The values in the table below are the maximum atomic spin moment and maximum gap near the Fermi level of 6 point defects in crystals that contain chlorine, calculated with PBE+D3(BJ) using CP2K 2026.2. The geometries come from an earlier relaxation with PBE, not from these calculations.

| crystal | crystal structure | defect | max. spin moment of an atom (μB) | max. gap near the Fermi level (eV) |
|---|---|---|---|---|
| RbCl | R-3m | S-doped, +1% biaxial strain in the (111) plane, cell of 32 atoms | 0.924 | 3.6 |
| Na2HCl | C2/m | S-doped, +0.5% biaxial strain in the (10-10) plane, cell of 36 atoms | 0.875 | 3.5 |
| BaClF | P4/nmm | H interstitial, cell of 25 atoms | 0.847 | 2.0 |
| BaCl2 | fluorite | Ba vacancy, cell of 23 atoms | 0.212 | 5.3 |
| K5Br2Cl3 | C2/m | Br vacancy, cell of 29 atoms | 0.194 | 3.7 |
| CsClO4 | F-43m | Cs vacancy, cell of 23 atoms | 0.082 | 5.4 |

No crystal in the table has a maximum atomic spin moment above that of S-doped RbCl, which is 0.924 μB, or below that of the Cs vacancy in CsClO4, which is 0.082 μB. The maximum gap near the Fermi level tends to move opposite to the maximum atomic spin moment, in the sense that crystals whose maximum atomic spin moment is larger mostly have a smaller maximum gap near the Fermi level. Not every pair fits, though. S-doped RbCl has a maximum atomic spin moment of 0.924 μB and the H interstitial in BaClF one of 0.847 μB, so S-doped RbCl is the one with the larger maximum atomic spin moment, and still its maximum gap near the Fermi level of 3.6 eV is larger than the 2.0 eV of the H interstitial in BaClF.